All values of mean nearest-neighbour distance, formation energy and maximum zone-centre phonon frequency without LO shift in the table refer to 17 crystals that contain silicon and were computed with VASP at the r2SCAN level.

```
crystal      structure  mean nearest-neighbour distance (Å)  formation energy (eV/atom)  max. phonon at Γ, no LO shift (cm⁻¹)
Si3SnO8           Pmmm                               1.8004                      -2.484                                   973
ThRh2Si2        I4/mmm                               2.5732                      -1.148                                   400
PtIrSi    half-Heusler                               2.4436                      -0.739                                   367
Pd2Si     antifluorite                               2.4644                      -0.624                                   318
AlSiP              R3m                               2.3352                      -0.438                                   500
SrSi2        CdI2 type                               2.6730                      -0.417                                   417
VNiSi     half-Heusler                               2.3588                      -0.371                                   331
SiC             P6_3mc                               1.8836                      -0.362                                   928
Fe2PtSi          F-43m                               2.5461                      -0.323                                   266
RuMoSi    half-Heusler                               2.5045                      -0.282                                   312
Si2Ge         I4_1/amd                               2.3725                       0.010                                   489
Si3Ge           Pmc2_1                               2.3609                       0.022                                   496
WSiGe           P3_212                               2.6069                       0.027                                   361
SiGe3             P3m1                               2.4233                       0.030                                   407
Si2GeC           I-42d                               2.0493                       0.100                                   701
Si5Sn3           P-43m                               2.4744                       0.147                                   428
In2Si     antifluorite                               2.9061                       0.249                                   170
```

In general, a larger mean nearest-neighbour distance goes along with a lower maximum zone-centre phonon frequency without LO shift in this set. For SrSi2 and Pd2Si the tendency does not hold. With 2.6730 Å, the mean nearest-neighbour distance of SrSi2 is larger than the 2.4644 Å of Pd2Si, yet its maximum zone-centre phonon frequency without LO shift, 417 cm⁻¹, is higher than 318 cm⁻¹. The maximum zone-centre phonon frequency without LO shift ranges from 170 cm⁻¹ for In2Si to 973 cm⁻¹ for Si3SnO8.